Films with (110) faces that contain silver: surface energy and mean nearest-neighbour distance

For 6 films with (110) faces that contain silver I calculated the surface energy and mean nearest-neighbour distance with LDA, using GPAW, and collected the results in the table below.

| crystal | crystal structure | film | surface energy (J/m²) | mean nearest-neighbour distance (Å) |
|---|---|---|---|---|
| Ag(110) | fcc | 5.7 Å | 1.37 | 2.743 |
| Li2AgSn(110) | Heusler | 8.9 Å | 0.67 | 2.791 |
| Li2AgPd(110) | Heusler | 4.2 Å | 0.94 | 2.630 |
| AgGaS2(110) | I-42d | 4.0 Å | 0.48 | 2.267 |
| Cu3AgO2(110) | Cmce | 8.7 Å | 1.12 | 1.882 |
| Al2CuAg(110) | P4mm | 6.0 Å | 1.28 | 2.595 |

In this table I can't see any clear relation between mean nearest-neighbour distance and surface energy.